### Table of band gaps for crystals of space group I-4 that contain sulfur

Calculations with LDA in Quantum ESPRESSO provided the band gaps of the 11 crystals of space group I-4 that contain sulfur listed here. The structures used here had been relaxed with PBEsol in a previous step. Only the chemical formula is needed for the mean atomic mass, so it is not a result of the calculations.

| crystal | band gap (eV) | mean atomic mass (u) |
|---|---|---|
| Li2ZnSiS4 | 3.17 | 29.45 |
| YGaCu2S4 | 1.27 | 51.75 |
| GaTlCu2S4 | 0.00 | 66.18 |
| ZnAg2SiS4 | 1.47 | 54.68 |
| BeSO4 | 6.90 | 17.51 |
| ZnCu2SiS4 | 1.54 | 43.60 |
| GaInCu2S4 | 0.29 | 54.98 |
| LiSiBS4 | 2.85 | 24.87 |
| ZnAu2SiS4 | 0.52 | 76.96 |
| AlGaCu2S4 | 1.08 | 44.00 |
| ZnInCdCuS4 | 0.43 | 60.55 |

Of the crystals listed, BeSO4 has the largest band gap (6.90 eV) and GaTlCu2S4 the smallest (0.00 eV). As a tendency, the mean atomic mass is lower for the crystals with a larger band gap. ZnAg2SiS4 does not follow this tendency: its band gap is larger than that of AlGaCu2S4 (1.47 eV compared with 1.08 eV), yet its mean atomic mass is higher (54.68 u compared with 44.00 u). Not all of these crystals are necessarily accessible in practice. The calculations do not address this, and some structures are purely hypothetical.